Table of elastic constant C12 and Young's modulus for crystals of space group R3m that contain sulfur

This table gives elastic constant C12 and Young's modulus for 11 crystals of space group R3m that contain sulfur. Calculations done in VASP 6.6.1 at the PBEsol level.

| crystal | C12 (GPa) | Young's modulus (GPa) |
|---|---|---|
| Li3SbTe3S | 3 | 9.28 |
| MgCd3Te2S2 | 37 | 39.09 |
| Cd5TeSeS3 | 46 | 42.30 |
| Mg2Zn3SeS4 | 53 | 65.39 |
| CdPbSeS | 50 | 68.55 |
| ZnAlSbS | 37 | 71.11 |
| BeCdSeS | 43 | 72.34 |
| Zn4CdS5 | 56 | 77.24 |
| ZnS | 60 | 89.73 |
| MgCdSeS | 46 | 99.45 |
| NiS | 84 | 179.19 |

The elastic constant C12 of NiS is the highest here, 84 GPa. That of Li3SbTe3S is the lowest, 3 GPa. Crystals with a higher elastic constant C12 mostly have a higher Young's modulus too. Not without exceptions. Not all pairs follow. For Cd5TeSeS3, elastic constant C12 is 46 GPa and Young's modulus is 42.30 GPa. For ZnAlSbS, elastic constant C12 is 37 GPa and Young's modulus is 71.11 GPa. So the higher elastic constant C12 comes with the lower Young's modulus here. Mean elastic constant C12 for the 3 crystals that contain tellurium: 29 GPa. For the rest: 54 GPa.